Below you will find lattice parameter a and formation energy of 7 crystals of space group R3c that contain germanium. The numbers come from PBE calculations run in VASP. The average atomic mass needs no calculation of this kind, since the formula fixes it.

```
crystal,a (Å),mean atomic mass (u),formation energy (eV/atom)
Li8ZnFeGe3,7.465,30.4,-0.28
MnGeSe3,6.568,72.9,-0.25
ZnGeS3,6.219,46.8,-0.25
MnGeS3,6.142,44.7,-0.32
PbGeO3,5.511,65.6,-1.30
MnGeO3,5.189,35.1,-1.46
ZnGeO3,5.096,37.2,-1.48
```

Li8ZnFeGe3 comes out on top for lattice parameter a with 7.465 Å, while ZnGeO3 sits at the bottom with 5.096 Å. Sorting by lattice parameter a mostly sorts by formation energy as well: crystals with a larger lattice parameter a generally show a higher formation energy. Compare Li8ZnFeGe3 with ZnGeS3: Li8ZnFeGe3 has the larger lattice parameter a, 7.465 Å against 6.219 Å, and still its formation energy is lower, -0.28 eV/atom against -0.25 eV/atom. The series MnGeO3 5.189 Å, MnGeS3 6.142 Å, MnGeSe3 6.568 Å swaps one element for the next one down its group, and the lattice parameter a goes up each time. Taking the 3 crystals that contain oxygen as one group, their mean lattice parameter a is 5.265 Å, while the rest of the table averages 6.598 Å.